Here we look at 8 crystals with the bcc structure. For each one, PBE calculations in ABINIT gave the elastic constant C44, mean nearest-neighbour distance and elastic constant C12 shown in the table.

```
crystal	C44 (GPa)	mean nearest-neighbour distance (Å)	C12 (GPa)
K	3	4.58	3.4
Ba	10	4.36	7.2
Na	6	3.64	7.3
Tl	9	3.44	24.7
Ta	77	2.87	160.1
Ag	53	2.86	91.5
W	143	2.76	200.4
Mo	103	2.74	157.7
```

The largest mean nearest-neighbour distance in the table belongs to K (4.58 Å), the smallest to Mo (2.74 Å). There is a clear tendency in the table. Crystals whose mean nearest-neighbour distance is larger usually have an elastic constant C44 that is lower. Na and Ba break the rule: Ba has a larger mean nearest-neighbour distance (4.36 Å against 3.64 Å) and still a higher elastic constant C44 (10 GPa against 6 GPa).